Calculated maximum zone-centre phonon frequency without LO shift and mean nearest-neighbour distance for crystals of space group P-4m2 that contain oxygen

For 9 crystals of space group P-4m2 that contain oxygen, the maximum zone-centre phonon frequency without LO shift and mean nearest-neighbour distance were calculated at the PBEsol level in Quantum ESPRESSO. The results are tabulated below.

| crystal | max. phonon at Γ, no LO shift (cm⁻¹) | mean nearest-neighbour distance (Å) |
|---|---|---|
| HfGeO4 | 728 | 1.9370 |
| HfSnO4 | 681 | 2.0361 |
| Hf3SnO8 | 675 | 2.0514 |
| YTaO4 | 665 | 2.0907 |
| ScNbO4 | 658 | 2.0038 |
| YNbO4 | 650 | 2.0882 |
| Zr3HfO8 | 649 | 2.0718 |
| LaNbO4 | 635 | 2.1519 |
| Mn2SeO | 510 | 2.0808 |

LaNbO4 came out with the largest mean nearest-neighbour distance, 2.1519 Å. At the other end, HfGeO4 gave 1.9370 Å. Crystals with a higher maximum zone-centre phonon frequency without LO shift generally had a smaller mean nearest-neighbour distance. The trend did not hold for YTaO4 compared with Zr3HfO8. Although YTaO4 had the higher maximum zone-centre phonon frequency without LO shift (665 cm⁻¹ versus 649 cm⁻¹), its mean nearest-neighbour distance (2.0907 Å) was larger than that of Zr3HfO8 (2.0718 Å). In the series ScNbO4 2.0038 Å, YNbO4 2.0882 Å, LaNbO4 2.1519 Å, where one element moved down a group, the mean nearest-neighbour distance rose at each step.